Crystals that contain sulfur: calculated formation energy, effective electron mass and minimum direct gap

Here you find 9 crystals that contain sulfur with their formation energy, effective electron mass and minimum direct gap, each calculated with MS2 in VASP.

```
crystal     structure  formation energy (eV/atom)  electron mass (mₑ)  minimum direct gap (eV)
Cd5Te2Se2S       Imm2                       -0.49               0.088                      0.8
CsBiS2           R-3m                       -0.82               0.260                      1.9
LiNbS3            R3c                       -0.94               0.620                      1.1
Mg4HfTiS8      P222_1                       -1.53               1.199                      1.4
Y2Tl2S3O           Pm                       -1.81               0.642                      2.0
CsLuS2           R-3m                       -1.92               0.443                      3.0
CsYS2            R-3m                       -2.02               0.491                      3.1
CsLaS2           R-3m                       -2.03               0.587                      3.0
Cs2Y2S3O           Pm                       -2.16               0.520                      2.4
```

Sort the table by formation energy, and the minimum direct gap mostly decreases along it. Compare CsYS2 and Cs2Y2S3O: the formation energy is -2.02 eV/atom for CsYS2 and -2.16 eV/atom for Cs2Y2S3O, while the minimum direct gap is 3.1 eV and 2.4 eV. So CsYS2 has the higher formation energy but a larger minimum direct gap. The formation energy ranges from -2.16 eV/atom for Cs2Y2S3O up to -0.49 eV/atom for Cd5Te2Se2S. The mean formation energy is -2.00 eV/atom for the 3 crystals that contain yttrium and -1.29 eV/atom for the rest.